**Distance to the site's neighbours and gap between filled and empty levels of point defects in crystals that contain oxygen**

This table reports calculated distance to the site's neighbours and gap between filled and empty levels for 6 point defects in crystals that contain oxygen. The calculations used PBEsol in VASP 6.6.1.

| crystal | crystal structure | defect | mean distance to neighbours (Å) | gap between filled and empty levels (eV) |
|---|---|---|---|---|
| BaSrTi2O6 | P4mm | In-doped, cell of 40 atoms | 2.12 | 0.000 |
| CdSnO3 | C2/m | 16.7% Sb | 2.05 | 0.000 |
| HfSnO4 | Cmmm | Bi-doped, +3% biaxial strain in the (001) plane, cell of 24 atoms | 2.23 | 0.000 |
| MgZnSnO4 | Imma | Ge-doped, cell of 28 atoms | 1.80 | 1.058 |
| ZnGeO3 | R-3 | Cd-doped, cell of 40 atoms | 2.14 | 2.206 |
| HfO2 | P2_1/c | 25% Zr | 2.15 | 3.809 |

Cd-doped ZnGeO3 and HfO2 with 25% Zr have nearly the same distance to the site's neighbours (2.14 Å and 2.15 Å), but their gap between filled and empty levels differs clearly: 2.206 eV against 3.809 eV. In this set, distance to the site's neighbours and gap between filled and empty levels do not appear to be related in any clear way. A mean gap between filled and empty levels of 0.353 eV is found for the 3 crystals that contain tin, against 2.005 eV for the rest.